What follows is a table of Fermi velocity and density of states near the Fermi level for 9 crystals with the Heusler structure, computed with WC in Elk 10.4.9. For the crystal structures, a relaxation with another method, PBEsol, was done first. The mean atomic mass is fixed by the formula, so it is not something the calculations produced.

```
crystal  mean atomic mass (u)  mean Fermi velocity (×10⁵ m/s)  DOS within 0.2 eV of the Fermi level (states/eV per atom)
LiRh2Sn                  82.9                           7.286                                                        0.3
TiAlRu2                  69.2                           3.388                                                        0.9
LiPd2Sn                  84.6                           8.659                                                        0.4
TaNbAl2                  82.0                           4.085                                                        1.0
TaNbSi2                  82.5                           4.842                                                        0.8
MgCdAg2                  88.1                          13.745                                                        0.3
LiCu2Si                  40.5                          10.684                                                        0.2
TaNbMo2                 116.4                           8.050                                                        0.6
ScCdAg2                  93.3                           5.173                                                        0.6
```

There is a tendency for a higher density of states near the Fermi level to go with a lower Fermi velocity. It is a tendency, not a strict rule. Compare LiPd2Sn with LiRh2Sn: the density of states near the Fermi level is 0.4 states/eV per atom for LiPd2Sn and 0.3 states/eV per atom for LiRh2Sn, so LiPd2Sn has the higher density of states near the Fermi level. Even so, its Fermi velocity of 8.659 ×10⁵ m/s is higher than the 7.286 ×10⁵ m/s of LiRh2Sn. MgCdAg2 has the highest Fermi velocity in the table, at 13.745 ×10⁵ m/s. The lowest Fermi velocity belongs to TiAlRu2, at 3.388 ×10⁵ m/s.